Calculated change in volume per atom, distance to the site's neighbours and substitution energy of cadmium-doped crystals that contain oxygen

We calculated the change in volume per atom, distance to the site's neighbours and substitution energy for 16 cadmium-doped crystals that contain oxygen and collected the results in the table below. The method was r2SCAN, and the program was the unnamed code.

```
crystal   crystal structure                                                                  defect  change in volume (%)  mean distance to neighbours (Å)  substitution energy (eV)
LaGaO3                 R-3c                                              Cd-doped, cell of 30 atoms                  3.74                            2.155                       4.7
LaCu7O12               Im-3                                              Cd-doped, cell of 40 atoms                  3.27                            2.167                       0.0
SrTiO3               I4/mcm                                              Cd-doped, cell of 40 atoms                  2.77                            2.130                      10.8
AlAgO2               Pna2_1                                              Cd-doped, cell of 32 atoms                  2.68                            2.152                       7.3
Zn2GaNO2             Cmc2_1                                              Cd-doped, cell of 36 atoms                  2.08                            2.163                       3.9
ZnO             zinc blende                                              Cd-doped, cell of 32 atoms                  2.00                            2.169                       1.1
Ti2O3                  R-3c                                              Cd-doped, cell of 40 atoms                  1.49                            2.246                       4.1
ZrO2                 P2_1/c                                              Cd-doped, cell of 24 atoms                  1.45                            2.282                      11.4
GaAgO2               Pna2_1                                              Cd-doped, cell of 32 atoms                  1.40                            2.164                       3.8
YCuO2                  R-3m                                              Cd-doped, cell of 28 atoms                  1.13                            2.196                       1.1
InCuO2                 C2/m  Cd-doped, +0.75% biaxial strain in the (11-20) plane, cell of 36 atoms                  0.95                            2.116                       0.2
In2Si2O7              Fd-3m                                              Cd-doped, cell of 44 atoms                  0.56                            2.118                       2.6
ZnAlInO4               Imma                                              Cd-doped, cell of 28 atoms                  0.27                            2.193                       3.1
CaSc2O4                Cmcm                                              Cd-doped, cell of 42 atoms                 −0.14                            2.395                       4.3
Ca3InO                Pm-3m                                              Cd-doped, cell of 35 atoms                 −0.44                            2.837                       1.2
CaGa2O4              spinel                                              Cd-doped, cell of 28 atoms                 −0.63                            2.138                       3.5
```

Of all the crystals, Cd-doped Ca3InO had the largest distance to the site's neighbours (2.837 Å), while Cd-doped InCuO2 had the smallest (2.116 Å). We looked for a trend between the distance to the site's neighbours and the change in volume per atom and did not find one in this table. It was also useful to average by group. For the 3 crystals that contain calcium, the mean distance to the site's neighbours came to 2.457 Å, compared with 2.173 Å for the remaining crystals. We compared Cd-doped LaCu7O12 and Cd-doped ZnAlInO4, which had nearly the same distance to the site's neighbours: 2.167 Å and 2.193 Å. Their change in volume per atom came out clearly different, at 3.27 % and 0.27 %.